Listed below are the basal-plane phonon-limited resistivity at 300 K, density of states near the Fermi level and density of 8 crystals of space group P-31m, as obtained from calculations at the r2SCAN level with the unnamed code.

| crystal | basal-plane phonon-limited resistivity at 300 K (μΩ cm) | DOS within 0.2 eV of the Fermi level (states/eV per atom) | density (g/cm³) |
|---|---|---|---|
| Y6O | 145 | 1.38 | 4.674 |
| Ti2N | 106 | 0.76 | 4.989 |
| V6CN2 | 35 | 0.49 | 6.079 |
| Nb2C | 42 | 0.42 | 7.795 |
| Nb6CN2 | 28 | 0.34 | 8.071 |
| Mo2C | 48 | 0.62 | 9.073 |
| Ta6CN2 | 35 | 0.30 | 15.451 |
| Ta2N | 41 | 0.31 | 15.666 |

On the whole, a higher density is accompanied by a lower density of states near the Fermi level. Mo2C and Nb2C go against this tendency. Mo2C has the higher density of the two (9.073 g/cm³ against 7.795 g/cm³). Yet its density of states near the Fermi level is higher: 0.62 states/eV per atom against 0.42 states/eV per atom.